# Computed Fermi velocity and density of states near the Fermi level for crystals of two elements

This table lists the Fermi velocity and density of states near the Fermi level of 8 crystals of two elements, calculated with revPBE in PySCF 2.15.1. The crystal structures were relaxed with PBE before these calculations. Unlike the other columns, the mean atomic mass is simply worked out from each formula.

<table>
<tr><th>crystal</th><th>structure</th><th>mean atomic mass (u)</th><th>mean Fermi velocity (×10⁵ m/s)</th><th>DOS within 0.2 eV of the Fermi level (states/eV per atom)</th></tr>
<tr><td>TiRu</td><td>CsCl type</td><td>74.5</td><td>6.69</td><td>0.26</td></tr>
<tr><td>Ag3Pd</td><td>I4/mmm</td><td>107.5</td><td>10.23</td><td>0.29</td></tr>
<tr><td>Pt3Pb</td><td>Cu3Au type</td><td>198.1</td><td>2.90</td><td>0.31</td></tr>
<tr><td>ZnAl</td><td>R-3m</td><td>46.2</td><td>14.18</td><td>0.33</td></tr>
<tr><td>ZnAl</td><td>CsCl type</td><td>46.2</td><td>16.98</td><td>0.37</td></tr>
<tr><td>InPt3</td><td>Cu3Au type</td><td>175.0</td><td>3.79</td><td>0.78</td></tr>
<tr><td>AlRu</td><td>CsCl type</td><td>64.0</td><td>5.51</td><td>0.80</td></tr>
<tr><td>BaCu</td><td>CsCl type</td><td>100.4</td><td>5.35</td><td>0.92</td></tr>
</table>

The Fermi velocity ranges from 2.90 ×10⁵ m/s for Pt3Pb up to 16.98 ×10⁵ m/s for ZnAl (CsCl type). There is a general tendency here: the mean atomic mass is mostly lower where the Fermi velocity is higher. Not every pair fits. The Fermi velocity of Ag3Pd is higher than that of AlRu (10.23 ×10⁵ m/s against 5.51 ×10⁵ m/s), and still the mean atomic mass of Ag3Pd is higher (107.5 u against 64.0 u).